For this entry we calculated the density of states near the Fermi level and maximum atomic spin moment of 11 point defects in crystals that contain chromium, using PBEsol as implemented in GPAW.

```
crystal    crystal structure                                                   defect  DOS within 0.4 eV of the Fermi level (states/eV per atom)  max. spin moment of an atom (μB)
CrTe               NiAs type                                                  8.33% I                                                       0.67                              3.18
Cr2Se3                   R-3                                                   25% Co                                                       0.56                              2.62
CrCS                  Pmn2_1                             Cr vacancy, cell of 23 atoms                                                       0.56                              0.36
TiCrC2                  R-3m                               Fe-doped, cell of 28 atoms                                                       0.54                              1.47
Nb2Cr2CN                P4mm                               Fe-doped, cell of 24 atoms                                                       0.51                              1.16
Ti2CrN3                P-3m1                                W-doped, cell of 24 atoms                                                       0.48                              1.77
LaCrAsS               P4/nmm                             La vacancy, cell of 31 atoms                                                       0.46                              2.79
LaCrGe3             P6_3/mmc                                                  16.7% W                                                       0.43                              1.52
Cr2AgTe4              spinel                               Li-doped, cell of 28 atoms                                                       0.34                              2.73
CrCoS2Br2                  –  Br-on-S antisite (site 2 of 2), sheet, cell of 36 atoms                                                       0.32                              2.63
Cr2CuSe4              spinel                               Bi-doped, cell of 28 atoms                                                       0.30                              2.69
```

Of all the entries, CrTe with 8.33% I has the highest density of states near the Fermi level, at 0.67 states/eV per atom, and Bi-doped Cr2CuSe4 has the lowest, at 0.30 states/eV per atom. Plotting the density of states near the Fermi level against the maximum atomic spin moment for this set gives no clear pattern. For Cr2Se3 with 25% Co the maximum atomic spin moment is 2.62 μB and the density of states near the Fermi level is 0.56 states/eV per atom. For the Br-on-S antisite in CrCoS2Br2 the maximum atomic spin moment is almost the same, 2.63 μB, but the density of states near the Fermi level is 0.32 states/eV per atom.